Below are lattice parameter c and formation energy for 17 crystals of space group Pmn2_1 that contain carbon. These are calculated values, obtained with PBEsol in the unnamed code. Mean atomic masses are given from the formula and are not calculation results.

```json
[
  {"crystal": "GePb2C", "c (Å)": 5.8106, "formation energy (eV/atom)": 0.96, "mean atomic mass (u)": 124.8},
  {"crystal": "FeSbTeC", "c (Å)": 5.6896, "formation energy (eV/atom)": 0.71, "mean atomic mass (u)": 79.3},
  {"crystal": "GeSn2C", "c (Å)": 5.5063, "formation energy (eV/atom)": 0.54, "mean atomic mass (u)": 80.5},
  {"crystal": "FeRuTeC", "c (Å)": 5.6998, "formation energy (eV/atom)": 0.43, "mean atomic mass (u)": 74.1},
  {"crystal": "FeIrTeC", "c (Å)": 5.9175, "formation energy (eV/atom)": 0.40, "mean atomic mass (u)": 96.9},
  {"crystal": "FeCoTeC", "c (Å)": 4.8918, "formation energy (eV/atom)": 0.35, "mean atomic mass (u)": 63.6},
  {"crystal": "Ge7C", "c (Å)": 6.5896, "formation energy (eV/atom)": 0.33, "mean atomic mass (u)": 65.1},
  {"crystal": "Co2W2SeC", "c (Å)": 6.6964, "formation energy (eV/atom)": 0.27, "mean atomic mass (u)": 96.1},
  {"crystal": "MnCoTeC", "c (Å)": 5.4296, "formation energy (eV/atom)": 0.20, "mean atomic mass (u)": 63.4},
  {"crystal": "FeRuCS", "c (Å)": 5.4378, "formation energy (eV/atom)": 0.19, "mean atomic mass (u)": 50.2},
  {"crystal": "Si2GeC", "c (Å)": 4.8641, "formation energy (eV/atom)": 0.15, "mean atomic mass (u)": 35.2},
  {"crystal": "MnCoSeC", "c (Å)": 5.0227, "formation energy (eV/atom)": 0.07, "mean atomic mass (u)": 51.2},
  {"crystal": "MnCoCS", "c (Å)": 4.3889, "formation energy (eV/atom)": -0.07, "mean atomic mass (u)": 39.5},
  {"crystal": "WMoC", "c (Å)": 4.6843, "formation energy (eV/atom)": -0.16, "mean atomic mass (u)": 97.3},
  {"crystal": "NbWC", "c (Å)": 4.7773, "formation energy (eV/atom)": -0.38, "mean atomic mass (u)": 96.3},
  {"crystal": "VWC", "c (Å)": 4.5798, "formation energy (eV/atom)": -0.38, "mean atomic mass (u)": 82.3},
  {"crystal": "Hf2SiC", "c (Å)": 5.4542, "formation energy (eV/atom)": -0.53, "mean atomic mass (u)": 99.3}
]
```

The lattice parameter c ranges from 4.3889 Å for MnCoCS to 6.6964 Å for Co2W2SeC. Where the formation energy is higher, the lattice parameter c is mostly larger too. The tendency does not hold for FeSbTeC and Co2W2SeC. Here FeSbTeC has the higher formation energy, 0.71 eV/atom against 0.27 eV/atom, but a smaller lattice parameter c, 5.6896 Å against 6.6964 Å.